Point defects in crystals that contain nitrogen: maximum gap near the Fermi level, maximum shift of a host atom and defect formation energy

The table lists 12 point defects in crystals that contain nitrogen with their maximum gap near the Fermi level, maximum shift of a host atom and defect formation energy. Every value comes from my PBE calculations in the unnamed code.

```
crystal      crystal structure                                                                        defect  max. gap near the Fermi level (eV)  max. shift of a host atom (Å)  defect formation energy (eV)
GaN                   wurtzite  Ga interstitial, +0.75% biaxial strain in the (0001) plane, cell of 37 atoms                               0.999                            0.2                         9.275
Ge3N4                   P6_3/m                                                  Ge vacancy, cell of 41 atoms                               1.131                            0.3                         8.761
ZnAl6SiN8                   Pm                                             Al interstitial, cell of 33 atoms                               1.514                            1.0                         7.138
Al2Ga3In3N8                 Cm                                    In vacancy (site 3 of 3), cell of 31 atoms                               0.209                            0.1                         5.335
Si5GeN8                     Pm                                     N vacancy (site 3 of 8), cell of 41 atoms                               1.502                            0.2                         5.143
Sc5InN6                   P2/m                                     N vacancy (site 3 of 4), cell of 23 atoms                               0.447                            0.1                         3.651
Ca2Mg4AsN3                  Cm                                             Ca interstitial, cell of 51 atoms                               0.442                            1.8                         2.191
Sc2AlInN4                   Cm                             Al-on-Sc antisite (site 1 of 2), cell of 32 atoms                               1.562                            0.3                         1.905
Sc3AlN4                   C2/m                             Al-on-Sc antisite (site 2 of 2), cell of 32 atoms                               0.505                            0.1                         1.879
GaInN2                      Cm                                     N vacancy (site 6 of 6), cell of 35 atoms                               1.202                            0.3                         1.732
YScInN3                   P3m1                                              H interstitial, cell of 25 atoms                               0.932                            0.1                         1.187
AlGa3In2N6                P3m1                             Al-on-In antisite (site 2 of 2), cell of 36 atoms                               0.612                            0.2                        −3.428
```

The spread in defect formation energy is set by the Ga interstitial in GaN, at 9.275 eV, and the Al-on-In antisite in AlGa3In2N6, at −3.428 eV. I looked for a trend between maximum shift of a host atom and defect formation energy, but the values look scattered. If I take only the 6 crystals that contain indium, the defect formation energy averages 1.730 eV. The others average 5.731 eV.

The defects are neutral, and their energies are for atoms exchanged with the pure elements.